Calculated values of surface energy and maximum atomic spin moment across films with (111) faces

The data set covers 10 films with (111) faces. For each of them the surface energy and maximum atomic spin moment were calculated in Quantum ESPRESSO with PBEsol, and the results are listed in the table.

| crystal | crystal structure | film | surface energy (J/m²) | max. spin moment of an atom (μB) |
|---|---|---|---|---|
| MnPt3(111) | Cu3Au type | 8.9 Å | 2.01 | 3.90 |
| FePd3(111) | Cu3Au type | 11.0 Å | 1.81 | 3.34 |
| Fe3Pt(111) | Cu3Au type | 6.4 Å | 2.26 | 2.85 |
| Fe(111) | bcc | 7.2 Å | 3.21 | 2.75 |
| Fe3Ge(111) | Cu3Au type | 8.3 Å | 1.82 | 2.32 |
| Co(111) | fcc | 8.0 Å | 2.43 | 1.78 |
| K2MoCl6(111) | Fm-3m | 16.8 Å | 0.07 | 1.27 |
| CuRu3(111) | Cu3Au type | 6.5 Å | 2.11 | 0.42 |
| GaNi3(111) | Cu3Au type | 6.1 Å | 1.94 | 0.35 |
| MnBe3(111) | Cu3Au type | 7.4 Å | 2.73 | 0.06 |

Of all entries, Fe(111) has the highest surface energy, at 3.21 J/m², while K2MoCl6(111) has the lowest surface energy, at 0.07 J/m². In this table, the maximum atomic spin moment and the surface energy show no clear relation to each other.